# Calculated maximum gap near the Fermi level, change in volume per atom and distance to the site's neighbours of sodium-doped crystals

The table lists maximum gap near the Fermi level, change in volume per atom and distance to the site's neighbours for 11 sodium-doped crystals. All values were obtained from r2SCAN+D3(BJ) calculations in the unnamed code.

| crystal | crystal structure | defect | max. gap near the Fermi level (eV) | change in volume (%) | mean distance to neighbours (Å) |
|---|---|---|---|---|---|
| VAg3Te4 | P-43m | Na-doped, cell of 32 atoms | 0.542 | 3.5 | 2.8953 |
| LiTaO3 | R3c | Na-doped, cell of 40 atoms | 4.273 | 2.1 | 2.2900 |
| MgGeO3 | R-3 | Na-doped, cell of 40 atoms | 4.774 | 1.6 | 2.2147 |
| ZnS | wurtzite | Na-doped, cell of 36 atoms | 2.803 | 1.6 | 2.5547 |
| ZnTe | wurtzite | Na-doped, cell of 36 atoms | 1.838 | 1.5 | 2.8587 |
| Ta2O5 | Cmmm | Na-doped, cell of 28 atoms | 1.464 | 1.1 | 2.3022 |
| Mg2PN3 | Cmc2_1 | Na-doped, cell of 48 atoms | 4.310 | 1.0 | 2.2602 |
| Ca2Nb2O7 | Fd-3m | Na-doped, cell of 44 atoms | 2.090 | 0.0 | 2.3398 |
| InSe | R3m | Na-doped, cell of 28 atoms | 0.980 | −0.3 | 2.9229 |
| SrCaTi2O6 | I-42m | Na-doped, cell of 40 atoms | 2.651 | −0.5 | 2.7468 |
| SnSe2 | CdI2 type | Na-doped, cell of 27 atoms | 0.672 | −3.0 | 2.8996 |

We find the smallest maximum gap near the Fermi level for Na-doped VAg3Te4, 0.542 eV, and the largest for Na-doped MgGeO3, 4.774 eV. Crystals with a larger distance to the site's neighbours tend to have a smaller maximum gap near the Fermi level. An exception is Na-doped SrCaTi2O6, whose distance to the site's neighbours of 2.7468 Å exceeds that of Na-doped Ta2O5 (2.3022 Å), yet whose maximum gap near the Fermi level (2.651 eV) is larger than that of Na-doped Ta2O5 (1.464 eV).